Calculated ionisation energy, mean nearest-neighbour distance and band gap for films with (010) faces that contain oxygen

The ionisation energy, mean nearest-neighbour distance and band gap of 18 films with (010) faces that contain oxygen were calculated with PBE, using the unnamed plane-wave code, and are given in the table.

| crystal | crystal structure | film | ionisation energy (eV) | mean nearest-neighbour distance (Å) | band gap (eV) |
|---|---|---|---|---|---|
| Mg2ZnHgO4(010) | Amm2 | 12.0 Å | 5.530 | 1.9911 | 0.51 |
| Cd2SiO4(010) | Pbam | 14.6 Å | 5.184 | 1.9368 | 0.58 |
| MgCd3O4(010) | Cm | 7.1 Å | 5.829 | 2.0509 | 1.12 |
| LaInCu2O4(010) | C2/m | 9.1 Å | 3.980 | 1.9308 | 1.20 |
| ZrGeO4(010) | Cmmm | 13.5 Å | 7.330 | 1.9467 | 1.26 |
| Ca2PbO4(010) | Pbam | 9.9 Å | 5.238 | 2.2235 | 1.62 |
| Mg2ZnCdO4(010) | Cm | 5.1 Å | 5.588 | 1.9545 | 1.75 |
| HfO2(010) | P2_1/c | 10.4 Å | 3.691 | 2.0385 | 1.80 |
| Zr2SeO3(010) | – | 10 Å, Se at the surface | 6.428 | 2.2158 | 1.84 |
| TaVO5(010) | P2_1/m | 3.7 Å | 6.952 | 1.7586 | 1.96 |
| ScAl2InO6(010) | P2_1/c | 5.1 Å | 6.121 | 1.8574 | 2.22 |
| Zr2SO3(010) | – | 10 Å, S at the surface | 6.944 | 2.1829 | 2.25 |
| YTaPb2O6(010) | Amm2 | 12.4 Å | 5.723 | 2.0654 | 2.53 |
| TiZnO3(010) | Pna2_1 | 10.2 Å | 6.714 | 1.8941 | 2.66 |
| TiO2(010) | Pbca | 9.3 Å | 7.893 | 1.8453 | 2.68 |
| Si2N2O(010) | Cmc2_1 | 11.1 Å | 6.567 | 1.6600 | 3.09 |
| SiO2(010) | Pna2_1 | 14.2 Å | 8.048 | 1.6068 | 3.76 |
| MgWO4(010) | P2/c | 5.8 Å | 7.138 | 1.8520 | 3.93 |

Band gap is largest for MgWO4(010) (3.93 eV) and smallest for Mg2ZnHgO4(010) (0.51 eV). A higher ionisation energy generally goes with a larger band gap here, though not in every case. ZrGeO4(010) and YTaPb2O6(010) go against this: ZrGeO4(010) has the higher ionisation energy (7.330 eV against 5.723 eV) but the smaller band gap (1.26 eV against 2.53 eV). MgCd3O4(010) is another exception: its ionisation energy is higher than that of HfO2(010) (5.829 eV against 3.691 eV), yet its band gap is smaller (1.12 eV against 1.80 eV). Mean band gap: 1.15 eV for the 3 crystals that contain cadmium, 2.22 eV for the others. MgCd3O4(010) and YTaPb2O6(010) have nearly equal ionisation energy (5.829 eV, 5.723 eV) but clearly different band gap (1.12 eV, 2.53 eV).